The volume per atom and band gap given below for 15 crystals of space group C2/m were obtained from LDA calculations performed with CP2K 2026.2.

| crystal | volume per atom (Å³) | band gap (eV) |
|---|---|---|
| Ge2Sn | 25.32 | 0.00 |
| InSb | 26.00 | 0.00 |
| Bi2TeSe2 | 29.34 | 0.00 |
| TiSiGe | 14.46 | 0.00 |
| Cd3Te2Se | 25.05 | 0.00 |
| Si | 20.32 | 0.16 |
| Bi4INO4 | 18.30 | 0.19 |
| Si4Ge | 19.96 | 0.49 |
| Y2ScInN4 | 12.76 | 0.83 |
| NaBiO3 | 14.67 | 1.06 |
| Na3YIn2S6 | 20.61 | 1.93 |
| ScAl2Ga2N5 | 9.16 | 2.03 |
| Mg2Sn3O8 | 12.18 | 2.39 |
| Mg2ZnC3N6 | 10.49 | 2.83 |
| La4Y2O9 | 14.87 | 3.78 |

The volume per atom ranges from 9.16 Å³ for ScAl2Ga2N5 to 29.34 Å³ for Bi2TeSe2. As a rule, though not in every case, the volume per atom is smaller for crystals whose band gap is larger. A comparison of Na3YIn2S6 and TiSiGe runs against this tendency. Na3YIn2S6 has the larger band gap of the two (1.93 eV against 0.00 eV), while its volume per atom (20.61 Å³) is larger than that of TiSiGe (14.46 Å³). Of the crystals listed, 4 contain nitrogen. Their volume per atom averages 12.68 Å³, whereas the remaining crystals average 20.25 Å³. With LDA, calculated band gaps typically fall below measured ones.